Using the unnamed code at the r2SCAN level, we calculated the density of states near the Fermi level, substitution energy and distance to the site's neighbours of 8 silicon-doped crystals that contain germanium. The values are listed below.

| crystal | crystal structure | defect | DOS within 0.4 eV of the Fermi level (states/eV per atom) | substitution energy (eV) | mean distance to neighbours (Å) |
|---|---|---|---|---|---|
| Cu2GeS3 | Imm2 | Si-doped, cell of 30 atoms | 0.1 | -0.8 | 2.1742 |
| Fe6Ge2B | P-62m | Si-doped, cell of 27 atoms | 0.4 | -0.7 | 2.4194 |
| ThRu2Ge2 | I4/mmm | Si-doped, cell of 25 atoms | 0.4 | -0.7 | 2.4187 |
| NiPdGe | P4/nmm | Si-doped, cell of 24 atoms | 0.2 | -0.6 | 2.4428 |
| Cr3Ge2 | P-6m2 | Si-doped, cell of 30 atoms | 0.7 | -0.5 | 2.2917 |
| TaGe2 | P6_222 | Si-doped, cell of 27 atoms | 0.3 | -0.3 | 2.7569 |
| Hf2Ge | I4/mcm | Si-doped, cell of 24 atoms | 0.4 | -0.2 | 2.7644 |
| Zr5TaGe4 | P4/m | Si-doped, cell of 30 atoms | 0.6 | -0.1 | 2.7644 |

Crystals with a higher substitution energy tend to have a larger distance to the site's neighbours as well, although the trend is not perfect. Si-doped Cr3Ge2 and Si-doped Fe6Ge2B go against this tendency. The substitution energy is higher for Si-doped Cr3Ge2 (-0.5 eV) than for Si-doped Fe6Ge2B (-0.7 eV), whereas the distance to the site's neighbours of Si-doped Cr3Ge2, 2.2917 Å, is smaller than that of Si-doped Fe6Ge2B, 2.4194 Å.

We treat the defects as neutral and give their energies for exchange of atoms with the pure elements.